The table lists transverse speed of sound and mean nearest-neighbour distance for 15 crystals that contain sulfur, calculated with Stillinger-Weber in LAMMPS 22 Jul 2025.

| crystal | structure | transverse speed of sound (km/s) | mean nearest-neighbour distance (Å) |
|---|---|---|---|
| ZnCd4Te2Se2S | Cm | 2.2 | 2.5724 |
| Zn2CdTeS2 | P3m1 | 2.8 | 2.4487 |
| ZnCd2TeS2 | Imm2 | 2.5 | 2.5081 |
| ZnCd3Te2S2 | Cmm2 | 2.3 | 2.5313 |
| Cd5HgSeS5 | Cm | 2.6 | 2.5334 |
| Zn3Te2S | I-4m2 | 2.4 | 2.5157 |
| CdHgS2 | P3m1 | 2.3 | 2.5292 |
| Cd5Hg2S7 | R3m | 2.5 | 2.5280 |
| Zn3Cd5S8 | Cm | 2.7 | 2.4140 |
| Cd3HgTeSeS2 | Amm2 | 2.1 | 2.5816 |
| CdHgSeS | P3m1 | 2.1 | 2.5591 |
| Cd2Hg6Te6SeS | Pm | 1.5 | 2.6845 |
| Hg5TeSe2S2 | Imm2 | 1.5 | 2.6058 |
| Cd2Hg2TeSeS2 | Amm2 | 1.9 | 2.5832 |
| Zn3Cd3Te4SeS | P1 | 2.1 | 2.5656 |

Mean transverse speed of sound: 2.0 km/s for the 8 crystals that contain selenium, 2.5 km/s for the remaining ones. Transverse speed of sound and mean nearest-neighbour distance tend to move in opposite directions here. Crystals with a higher transverse speed of sound mostly show a smaller mean nearest-neighbour distance. Compared with Zn3Te2S, Cd5HgSeS5 has a higher transverse speed of sound (2.6 km/s against 2.4 km/s) but a larger mean nearest-neighbour distance (2.5334 Å against 2.5157 Å), contrary to the tendency.